## Calculated substitution energy, distance to the site's neighbours, change in volume per atom and density of states near the Fermi level of copper-doped crystals

The substitution energy, distance to the site's neighbours, change in volume per atom and density of states near the Fermi level shown here for 14 copper-doped crystals are calculated values. The unnamed code was used, with r2SCAN as the method.

```
crystal	crystal structure	defect	substitution energy (eV)	mean distance to neighbours (Å)	change in volume (%)	DOS within 0.4 eV of the Fermi level (states/eV per atom)
NiSi2	fluorite	Cu-doped, cell of 24 atoms	1.998	2.39	1.659	0.287
CrMo3N4	P-6m2	Cu-doped, cell of 32 atoms	2.188	2.15	1.270	0.440
TiCo2	cubic Laves	Cu-doped, cell of 24 atoms	0.353	2.35	0.690	1.310
Al4Ni3Rh	P4/mmm	Cu-doped, cell of 32 atoms	0.828	2.50	0.543	0.438
SrNi2Ge	P6_3/mmc	Cu-doped, cell of 32 atoms	0.210	2.46	0.415	0.560
Al3Ni2	P-3m1	Cu-doped, cell of 45 atoms	0.785	2.56	0.374	0.246
Pt5Rh	P4/mmm	Cu-doped, cell of 54 atoms	-0.320	2.72	-0.406	1.419
Al2GaCo3	P4/mmm	Cu-doped, cell of 24 atoms	0.859	2.46	-0.584	0.392
Ta3Au	Pm-3n	Cu-doped, cell of 32 atoms	0.465	2.83	-0.755	1.022
CoPdIr2Si8	Cmmm	Cu-doped, cell of 24 atoms	2.105	2.44	-0.888	0.207
TiAg	P4/nmm	Cu-doped, cell of 32 atoms	0.215	2.87	-0.960	0.513
YMgAg	P-62m	Cu-doped, cell of 27 atoms	0.289	2.99	-1.024	0.797
AuSn	NiAs type	Cu-doped, cell of 32 atoms	0.291	2.76	-1.175	0.318
TaBe2	cubic Laves	Cu-doped, cell of 24 atoms	0.560	2.71	-2.808	0.500
```

Crystals with a higher density of states near the Fermi level tend to have a lower substitution energy. An exception is found for Cu-doped CrMo3N4 and Cu-doped Al3Ni2: the density of states near the Fermi level of Cu-doped CrMo3N4 is higher (0.440 states/eV per atom against 0.246 states/eV per atom), yet its substitution energy is higher (2.188 eV against 0.785 eV). Only neutral defects are considered, and atoms are taken to be exchanged with the pure elements in the energies given.